**Tantalum-doped crystals compared by change in volume per atom, substitution energy and distance to the site's neighbours**

The following table gathers the change in volume per atom, substitution energy and distance to the site's neighbours of 10 tantalum-doped crystals. All values come from calculations with PET-OMAD-S, carried out in UPET.

| crystal | crystal structure | defect | change in volume (%) | substitution energy (eV) | mean distance to neighbours (Å) |
|---|---|---|---|---|---|
| NbB2 | P6/mmm | Ta-doped, +1.2% biaxial strain in the (0001) plane, cell of 24 atoms | -0.043 | 0.149 | 2.4346 |
| WO3 | P4/ncc | Ta-doped, cell of 32 atoms | 1.030 | -0.902 | 1.9753 |
| TiNbN2 | Pmm2 | Ta-doped, cell of 32 atoms | 0.010 | -0.047 | 2.1748 |
| Sc2C | CdI2 type | Ta-doped, cell of 27 atoms | -2.195 | -0.194 | 2.0861 |
| Zr3HfS8 | Pm | Ta-doped, cell of 24 atoms | -1.783 | 1.886 | 2.5196 |
| ZrCu4Ag | F-43m | Ta-doped, cell of 24 atoms | -1.204 | 1.448 | 2.8491 |
| Ba2MgWO6 | Fm-3m | Ta-doped, cell of 40 atoms | 0.538 | -1.274 | 1.9914 |
| ZrCuSiAs | P4/nmm | Ta-doped, cell of 32 atoms | -1.042 | 1.414 | 2.7046 |
| ZrTi2 | P-6m2 | Ta-doped, cell of 36 atoms | -0.628 | 0.096 | 2.8905 |
| Nb3In | Pm-3n | Ta-doped, cell of 32 atoms | -0.024 | 0.102 | 3.0529 |

On the whole, crystals with a larger distance to the site's neighbours also tend to have a higher substitution energy, although the trend is not without exceptions. The tendency does not hold for Ta-doped Nb3In and Ta-doped Zr3HfS8. With a larger distance to the site's neighbours (3.0529 Å against 2.5196 Å), Ta-doped Nb3In still has a lower substitution energy (0.102 eV against 1.886 eV). For the 4 crystals that contain zirconium, the mean substitution energy is 1.211 eV, and for all the others it is -0.361 eV.

Here the defects are neutral, and any atoms added or removed are exchanged with the pure elements when computing their energies.